### Computed mean nearest-neighbour distance and formation energy for a set of crystals that contain aluminium

The following table reports calculated mean nearest-neighbour distance and formation energy for 15 crystals that contain aluminium. The calculations were made with MACE-MPA-0, and MACE was used throughout. Unlike the other columns, the mean atomic mass requires no calculation, being fixed by the formula.

| crystal | mean nearest-neighbour distance (Å) | formation energy (eV/atom) | mean atomic mass (u) |
|---|---|---|---|
| TaAl5CuW (P4/mmm) | 2.65 | -0.1614 | 70.41 |
| Al3Sb3As4N2 (P3m1) | 2.35 | -0.0185 | 64.49 |
| Al5CoNi4 (Cmmm) | 2.49 | -0.6454 | 42.86 |
| Al3Cu3Ir2 (P-6m2) | 2.49 | -0.3487 | 82.00 |
| ScAl2GaO6 (P2_1/c) | 1.85 | -2.8200 | 26.46 |
| TiAl4W (Amm2) | 2.67 | -0.2213 | 56.61 |
| Mn2AlSb (P2_1) | 2.54 | -0.0369 | 64.65 |
| Cr4AlGaC2 (P-6m2) | 2.14 | -0.1961 | 41.09 |
| AlB5N6 (R3) | 1.59 | -1.0915 | 13.76 |
| AlIn5Pt3 (P3m1) | 2.73 | -0.5257 | 131.81 |
| AlGa3InAs4P (Cm) | 2.46 | -0.3618 | 68.16 |
| Sc5Al3N8 (Pm) | 2.14 | -1.6233 | 26.11 |
| LaAl2BO6 (R32) | 1.72 | -2.7310 | 29.97 |
| Al2B3P5 (R3m) | 2.04 | -0.1897 | 24.13 |
| AlMoN2 (P-3m1) | 2.07 | -0.6719 | 37.74 |

Taken as a whole, the table shows a higher mean atomic mass for crystals whose mean nearest-neighbour distance is larger. Compare TiAl4W and Al3Cu3Ir2: the mean nearest-neighbour distance is larger for TiAl4W (2.67 Å against 2.49 Å), whereas the mean atomic mass of TiAl4W is lower (56.61 u against 82.00 u). This does not follow the tendency. Of the crystals in the table, AlIn5Pt3 has the largest mean nearest-neighbour distance, at 2.73 Å, and AlB5N6 the smallest, at 1.59 Å.